I run r2SCAN calculations in VASP for 6 crystals that contain oxygen, and the table shows the resulting net spin moment per atom outside the frozen 4f shells and band gap on the k-point mesh. For the structures, I rely on relaxations done with PBE+U before the present calculations. A gap below 0.1 eV counts as zero.

```
crystal,"net moment per atom, without frozen 4f (μB)",gap on the k-point mesh (eV)
Ba2DyCoO5 (P2_1),0.00,0.86
TbCo7O12 (Im-3),0.10,0.64
K3TmV2O8 (P-3m1),0.00,3.51
Li2Pr2Cr3O10 (C2/m),0.35,0.00
Sr2NdMn3O9 (C2/c),0.67,0.00
K3DyV2O8 (P-3m1),0.00,3.52
```

I see a tendency for the band gap on the k-point mesh to be smaller in crystals whose net spin moment per atom outside the frozen 4f shells is larger.

Calculations of this kind cannot show that all of these crystals can be made. Some of them exist only on paper.